Values of band gaps in a set of crystals that contain bromine

The table lists the band gaps of 9 crystals that contain bromine, calculated with HSE06 in Quantum ESPRESSO. Lattice parameters and atomic positions were fixed at the values from an r2SCAN relaxation. The mean atomic mass is taken from the formulas. It is not an output of the calculations.

| crystal | band gap (eV) | mean atomic mass (u) |
|---|---|---|
| MgBrF (P6_3/mmc) | 5.171 | 41.07 |
| RbBrO3 (R3m) | 5.402 | 42.67 |
| CsRbPdBrCl5 (Imm2) | 2.023 | 64.66 |
| CsAg2BrCl2 (Cmcm) | 3.391 | 83.24 |
| CsRbPdBr5Cl (Imm2) | 1.448 | 84.42 |
| CsRbPdBr6 (F-43m) | 1.482 | 89.36 |
| CsAg2IBrCl (Pmmn) | 3.336 | 98.48 |
| CsAg2IBrCl (Amm2) | 3.324 | 98.48 |
| CsHgBr3 (cubic perovskite) | 0.000 | 114.64 |

CsHgBr3 sits at the bottom of the band gap range with 0.000 eV, and RbBrO3 at the top with 5.402 eV. In most cases, the larger the band gap, the lower the mean atomic mass. Exceptions exist. One is CsAg2IBrCl (Pmmn), whose band gap of 3.336 eV is larger than the 1.448 eV of CsRbPdBr5Cl, while its mean atomic mass of 98.48 u is higher than the 84.42 u of CsRbPdBr5Cl.